### Table of mean nearest-neighbour distance and density for crystals that contain barium

This file holds mean nearest-neighbour distance and density for 11 crystals that contain barium. The values come from PET-OMAD-S+D3(BJ) calculations run in UPET 0.3.1. The mean atomic mass is not a calculated result. It follows from the formula.

| crystal | mean nearest-neighbour distance (Å) | density (g/cm³) | mean atomic mass (u) |
|---|---|---|---|
| Ba2ZnWO6 (Fm-3m) | 2.12 | 7.9 | 62 |
| Ba2TaBiO6 (R-3) | 2.15 | 8.3 | 76 |
| Ba2ZrTiO6 (Fm-3m) | 2.16 | 6.4 | 51 |
| Ba2CaTeO6 (I4/m) | 2.17 | 6.1 | 54 |
| BaSr2Sn3O9 (P4/mmm) | 2.19 | 6.7 | 54 |
| BaHgCl2F2 (R-3m) | 2.38 | 5.2 | 74 |
| BaSeS (Cc) | 2.58 | 4.8 | 83 |
| BaAg2S2 (P-3m1) | 2.67 | 6.3 | 83 |
| Ba3AlAs3 (Cmce) | 2.80 | 5.2 | 95 |
| BaMg2Sb2 (P-3m1) | 2.96 | 4.7 | 86 |
| CsRbBa2Cl6 (P4/mmm) | 3.17 | 2.9 | 71 |

Among these crystals, the density of Ba2TaBiO6 is highest, at 8.3 g/cm³. The density of CsRbBa2Cl6 is lowest, at 2.9 g/cm³. In most cases, the mean nearest-neighbour distance is smaller where the density is higher. This is a tendency, not a rule. Compare BaAg2S2 and BaHgCl2F2. BaAg2S2 has the higher density, 6.3 g/cm³ against 5.2 g/cm³. But its mean nearest-neighbour distance is larger, 2.67 Å against 2.38 Å. Of the crystals listed, 5 contain oxygen. On average their density is 7.1 g/cm³. The other crystals average 4.8 g/cm³. The density is almost equal for Ba2ZrTiO6 and BaAg2S2, at 6.4 g/cm³ and 6.3 g/cm³. The mean nearest-neighbour distance is not: 2.16 Å for Ba2ZrTiO6, 2.67 Å for BaAg2S2. Some of these crystals exist only on paper. The calculations do not show which ones can be made.